This section treats 12 crystals that contain tantalum. The table gives their shear modulus, formation energy, elastic constant C11 and Debye temperature, each computed with PET-OMAD-S in UPET 0.3.1.

| crystal | structure | shear modulus (GPa) | formation energy (eV/atom) | C11 (GPa) | elastic Debye temperature (K) |
|---|---|---|---|---|---|
| TaNb3N4 | P-6m2 | 193 | -1.36 | 527.6 | 653.0 |
| TaNb5N6 | P-62m | 174 | -1.33 | 509.3 | 641.2 |
| Zr3Ta2Nb2N7 | R3m | 129 | -1.50 | 425.4 | 538.5 |
| TaWMoN3 | P3m1 | 147 | -0.73 | 533.6 | 504.6 |
| TaNbWC3 | P3m1 | 135 | -0.38 | 483.6 | 490.9 |
| TaW2N3 | R32 | 157 | -0.68 | 555.6 | 480.9 |
| TaNbRh6 | P4/mmm | 149 | -0.59 | 481.1 | 461.4 |
| TaSi3Ge3C | P3m1 | 44 | 0.19 | 170.1 | 354.1 |
| TaCuRu2 | Heusler | 73 | -0.09 | 283.0 | 326.5 |
| TaCu3S4 | P-43m | 25 | -0.63 | 93.2 | 265.0 |
| TaWGe2 | R-3m | 34 | 0.42 | 220.8 | 215.6 |
| TaW5CN5 | P3m1 | 30 | -0.16 | 366.3 | 213.4 |

The Debye temperature spans a range from 213.4 K for TaW5CN5 to 653.0 K for TaNb3N4. As a rule, though not without exception, the crystals with the higher shear modulus also show the higher Debye temperature. One exception concerns TaW2N3 and Zr3Ta2Nb2N7: TaW2N3 has the higher shear modulus, 157 GPa compared with 129 GPa, but its Debye temperature, 480.9 K, is lower than the 538.5 K of Zr3Ta2Nb2N7. The mean Debye temperature is 557.0 K among the 5 crystals that contain niobium and 337.2 K among the others.